## Crystals that contain magnesium, calculated bulk modulus, volume per atom and shear modulus

For 15 crystals that contain magnesium, the table lists bulk modulus, volume per atom and shear modulus as calculated at the PBE+D3 level in SIESTA 5.4.2.

| crystal | structure | bulk modulus (GPa) | volume per atom (Å³) | shear modulus (GPa) |
|---|---|---|---|---|
| MgZnAl4O8 | F-43m | 184 | 9.698 | 93.59 |
| MgGeN2 | R3m | 118 | 12.383 | 59.11 |
| MgSnN2 | R3m | 109 | 14.666 | 48.66 |
| MgSe | rock salt | 62 | 20.729 | 44.50 |
| RbMgF3 | cubic perovskite | 65 | 14.095 | 43.47 |
| MgTe | rock salt | 54 | 26.327 | 36.94 |
| Rb2CaMgF6 | Fm-3m | 56 | 15.982 | 34.49 |
| Mg3AsP | Pmm2 | 53 | 22.919 | 29.27 |
| MgZnSe2 | R3m | 57 | 24.827 | 19.29 |
| Mg2SeS | R3m | 53 | 24.698 | 17.19 |
| Mg2CdHg2S5 | I-4m2 | 59 | 24.568 | 14.28 |
| MgTe | zinc blende | 35 | 33.737 | 11.13 |
| Mg2PI | R3m | 27 | 30.127 | 9.87 |
| Mg2PBr | R3m | 30 | 27.402 | 9.68 |
| MgHgI4 | P-4m2 | 14 | 41.468 | 4.94 |

On the whole, the bulk modulus rises with the shear modulus, though not for every pair. MgTe (rock salt) and Mg2CdHg2S5 go against this: MgTe (rock salt) has the higher shear modulus of the two (36.94 GPa against 14.28 GPa), yet its bulk modulus is lower (54 GPa against 59 GPa).